**On the band gap, ionisation energy and electron affinity of films that contain phosphorus**

This table holds calculated band gap, ionisation energy and electron affinity for 15 films that contain phosphorus, obtained with WC in GPAW 26.7.0. Structural relaxation had been done separately, with PBE.

```
crystal	crystal structure	film	band gap (eV)	ionisation energy (eV)	electron affinity (eV)
Ga5AsP4(010)	Cm	7.9 Å	1.2	5.318	4.13
BP(110)	zinc blende	9.6 Å	0.5	5.415	4.92
AlGaPN(11-20)	R3m	5.3 Å	0.6	5.300	4.68
Ga3SbAsP(11-20)	P3m1	6.2 Å	0.3	5.045	4.72
In2AsP(11-20)	P3m1	8.6 Å	1.2	5.195	3.96
Al3AsP2(010)	Imm2	11.8 Å	1.0	5.485	4.48
GaIn2SbP2(11-20)	P3m1	4.3 Å	1.5	5.293	3.75
AlGaInP3(11-20)	P3m1	8.0 Å	1.4	5.494	4.13
In2PN(11-20)	P3m1	7.8 Å	0.7	5.254	4.58
GaP(11-20)	wurtzite	3.9 Å	2.0	5.718	3.74
Ga2AsP(11-20)	R3m	6.0 Å	0.4	5.236	4.87
Al6As5P(10-10)	P31m	12.0 Å	1.6	5.344	3.78
AlBPN(11-20)	P3m1	9.5 Å	1.6	5.079	3.50
B2PN(11-20)	R3m	8.7 Å	0.2	4.868	4.66
AlGaSbP(11-20)	R3m	8.3 Å	1.0	5.052	4.10
```

GaP(11-20) had the largest band gap, 2.0 eV, and B2PN(11-20) the smallest, 0.2 eV. As a tendency, crystals with a larger band gap showed a smaller electron affinity. BP(110) and B2PN(11-20) went against this. BP(110) had the larger band gap, 0.5 eV against 0.2 eV, but its electron affinity, 4.92 eV, was larger than the 4.66 eV of B2PN(11-20).